For 10 point defects in crystals that contain copper, density of states near the Fermi level and distance to the site's neighbours were computed with PBEsol, using the unnamed plane-wave code, and are collected below.

```
crystal      crystal structure                      defect  DOS within 0.4 eV of the Fermi level (states/eV per atom)  mean distance to neighbours (Å)
AlCu3Pt4                I4/mmm  Co-doped, cell of 32 atoms                                                       0.54                           2.6279
Mg6CuSb                   Amm2                    2.08% In                                                       0.36                           3.1049
CuAg2Pd3Sn2               Pmm2                    12.5% As                                                       0.39                           2.8113
InCuSe2                    R3m  Ga-doped, cell of 28 atoms                                                       0.16                           2.4651
CuAu2Sn3                  R-3c                      25% In                                                       0.39                           2.9143
Al3Cu4                    R-3m                    16.7% Ge                                                       0.32                           2.7475
GaCuSe2                   P3m1  Sn-doped, cell of 36 atoms                                                       0.16                           2.8951
CoCuSi2                 Pmc2_1  Ni-doped, cell of 32 atoms                                                       0.32                           2.3314
Co7Cu3                    Amm2                    14.3% Ni                                                       0.93                           2.4779
In4CuAg                   I422                      25% Ge                                                       0.33                           3.2182
```

No clear relation between distance to the site's neighbours and density of states near the Fermi level shows up in this table.